## Films with (001) faces and their calculated mean nearest-neighbour distance and surface energy

Collected here are the mean nearest-neighbour distance and surface energy of 9 films with (001) faces. None of the values is taken from experiment, since each was obtained in a PET-OMat-S calculation with UPET.

```
crystal	crystal structure	film	mean nearest-neighbour distance (Å)	surface energy (J/m²)
CdNiSb4(001)	P2_1/c	6.6 Å	2.58	0.29
ZrAs2(001)	Pnma	13.5 Å	2.68	1.17
MgAl2Cu(001)	Cmcm	7.0 Å	2.54	1.36
Ti(001)	fcc	10.3 Å	2.80	1.39
ZrHfN2(001)	Pmmn	16.5 Å	2.26	1.47
Ni2Ge(001)	Pnma	3.6 Å	2.39	1.52
IrSi(001)	Pnma	12.5 Å	2.39	1.93
Mn(001)	fcc	10.5 Å	2.51	2.52
Zr2TiC3(001)	Immm	9.7 Å	2.18	2.81
```

- As a rule, though not without exceptions, the crystals with a larger mean nearest-neighbour distance are those with a lower surface energy.
- An exception to the trend appears when Mn(001) is compared with ZrHfN2(001). The mean nearest-neighbour distance of Mn(001), 2.51 Å, is larger than that of ZrHfN2(001), 2.26 Å, and still its surface energy is higher, 2.52 J/m² against 1.47 J/m².
- In the results for Ti(001) and CdNiSb4(001), the expected ordering is broken once more, as the surface energy of Ti(001), 1.39 J/m², is higher than the 0.29 J/m² of CdNiSb4(001), even though Ti(001) has the larger mean nearest-neighbour distance, with 2.80 Å compared with 2.58 Å.
- The calculated mean nearest-neighbour distance reaches its largest value for Ti(001), namely 2.80 Å, and its smallest for Zr2TiC3(001), namely 2.18 Å.